Point defects in crystals that contain tungsten: calculated change in volume per atom, distance to the site's neighbours and density of states near the Fermi level

For 8 point defects in crystals that contain tungsten, the change in volume per atom, distance to the site's neighbours and density of states near the Fermi level were obtained from LDA calculations in the unnamed code and are collected in the following table.

\begin{tabular}{lrrrrr}
\hline
crystal & crystal structure & defect & change in volume (\%) & mean distance to neighbours (Å) & DOS within 0.4 eV of the Fermi level (states/eV per atom) \\
\hline
WSiGe & Cmmm & As-doped, cell of 36 atoms & 0.654 & 2.6848 & 0.216 \\
WSiC2 & P6\_3mc & 25\% Bi & 9.657 & 2.4551 & 0.319 \\
Ti5WC6 & C2/m & Cl-doped, cell of 36 atoms & 3.250 & 2.3784 & 0.270 \\
WB & I4\_1/amd & 5\% Ta & 0.338 & 2.3461 & 0.302 \\
WMo3N4 & P3m1 & 4.17\% O & 0.208 & 2.2162 & 0.414 \\
WMoN2 & P3m1 & O-doped, cell of 32 atoms & 0.256 & 2.1932 & 0.412 \\
Nb2VWO8 & P2/m & F-doped, cell of 24 atoms & 0.142 & 2.1673 & 0.508 \\
WMo2C3 & P-6m2 & V-doped, cell of 24 atoms & -1.073 & 2.1491 & 0.256 \\
\hline
\end{tabular}

Of all entries, As-doped WSiGe shows the largest distance to the site's neighbours (2.6848 Å) and V-doped WMo2C3 the smallest (2.1491 Å). In most cases, the change in volume per atom is larger where the distance to the site's neighbours is larger.

A deviation is observed for As-doped WSiGe compared with WSiC2 with 25% Bi. Its distance to the site's neighbours is larger (2.6848 Å against 2.4551 Å), but its change in volume per atom (0.654 %) is smaller than that of WSiC2 with 25% Bi (9.657 %). The mean distance to the site's neighbours amounts to 2.1862 Å for the 3 crystals that contain molybdenum and to 2.4063 Å for the others.